**On the lattice parameter c and maximum zone-centre phonon frequency without LO shift of crystals of space group P222_1**

Calculations with MACE-MPA-0 in MACE provide the lattice parameter c and maximum zone-centre phonon frequency without LO shift of 8 crystals of space group P222_1, which are set out in the table below.

| crystal | c (Å) | max. phonon at Γ, no LO shift (cm⁻¹) |
|---|---|---|
| BPC2 | 3.9302 | 646.57 |
| Li2ScInS4 | 5.7028 | 388.33 |
| ScInAu2S4 | 5.6112 | 347.07 |
| MgZnCd2S4 | 5.7670 | 343.52 |
| ScInCu2S4 | 5.5185 | 338.15 |
| GaInSbP | 6.0110 | 300.91 |
| MgZnCd2Se4 | 6.0560 | 278.28 |
| GaInSbAs | 6.1681 | 212.57 |

Of all the crystals listed, BPC2 shows the highest maximum zone-centre phonon frequency without LO shift (646.57 cm⁻¹), while the lowest maximum zone-centre phonon frequency without LO shift belongs to GaInSbAs (212.57 cm⁻¹). The lattice parameter c and the maximum zone-centre phonon frequency without LO shift tend to run in opposite directions here: a larger lattice parameter c usually goes together with a lower maximum zone-centre phonon frequency without LO shift. The comparison between Li2ScInS4 and ScInCu2S4 does not fit this picture. The lattice parameter c of Li2ScInS4 is 5.7028 Å, larger than the 5.5185 Å of ScInCu2S4, but the maximum zone-centre phonon frequency without LO shift of Li2ScInS4 is higher, at 388.33 cm⁻¹ compared with 338.15 cm⁻¹.